A survey of crystals that contain antimony by calculated effective electron mass and minimum direct gap

Calculations with rev-vdW-DF2 in VASP supply the effective electron mass and minimum direct gap of the 8 crystals that contain antimony gathered in the following table. Unlike the other columns, the mean atomic mass comes from the formula, not from the calculations.

| crystal | structure | electron mass (mₑ) | minimum direct gap (eV) | mean atomic mass (u) |
|---|---|---|---|---|
| BiSbTeSe2 | R3m | 0.12 | 0.3 | 123.3 |
| SbSI | Pnma | 0.32 | 1.6 | 93.6 |
| SrPbSbI | R3m | 0.33 | 1.3 | 135.9 |
| SbSBr | Pnma | 0.37 | 1.8 | 77.9 |
| Mg2Sb2O5 | P-3m1 | 0.38 | 1.6 | 41.3 |
| B2SbN3 | C2/m | 0.58 | 0.7 | 30.9 |
| SbSCl | Pnma | 0.71 | 1.7 | 63.1 |
| ScGe2SbS5 | P3m1 | 0.77 | 0.8 | 52.5 |

In general, a higher mean atomic mass goes with a smaller effective electron mass, though not in every case. Against this tendency, SbSCl has a higher mean atomic mass than Mg2Sb2O5 (63.1 u against 41.3 u) but a larger effective electron mass (0.71 mₑ against 0.38 mₑ). In the series SbSCl 0.71 mₑ, SbSBr 0.37 mₑ, SbSI 0.32 mₑ, the effective electron mass decreases steadily from one member to the next.